**Crystals that contain sulfur, volume per atom and density from calculation**

The table lists the volume per atom and density of 14 crystals that contain sulfur, calculated with SevenNet-l3i5 in SevenNet. Whether each of these crystals can be made is not addressed by calculations of this kind, and some exist only in computation.

\begin{tabular}{lrr}
\hline
crystal & volume per atom (Å³) & density (g/cm³) \\
\hline
Mg3SO2 (P-3m1) & 12.463 & 3.04 \\
TiS (NiAs type) & 14.849 & 4.47 \\
Co2NiSn2S2 (C2/m) & 16.045 & 7.07 \\
CoSbS (Pmn2\_1) & 17.222 & 6.84 \\
ScZr3S4 (Pm-3m) & 18.005 & 5.15 \\
CaIrS3 (Cmcm) & 19.009 & 5.74 \\
GaAuSeS (R3m) & 19.369 & 8.10 \\
VCu3SeS3 (R3m) & 20.403 & 4.24 \\
BaSrTi2S6 (P-6m2) & 22.823 & 3.73 \\
Na3AsS4 (P-42\_1c) & 23.108 & 2.44 \\
ZnPbSeS (P4/mmm) & 23.646 & 6.73 \\
Sn7Se5S2 (C2/m) & 26.947 & 5.68 \\
RbYS2 (R-3m) & 27.779 & 3.56 \\
Pb4SeS3 (Pmmm) & 27.845 & 7.48 \\
\hline
\end{tabular}

The data give no consistent trend linking volume per atom to density. For a crystal, density is the ratio of the mean atomic mass to the volume per atom. In units of u and Å³, multiplying this ratio by 1.6605 yields g/cm³. The density ranges from 2.44 g/cm³ for Na3AsS4 to 8.10 g/cm³ for GaAuSeS.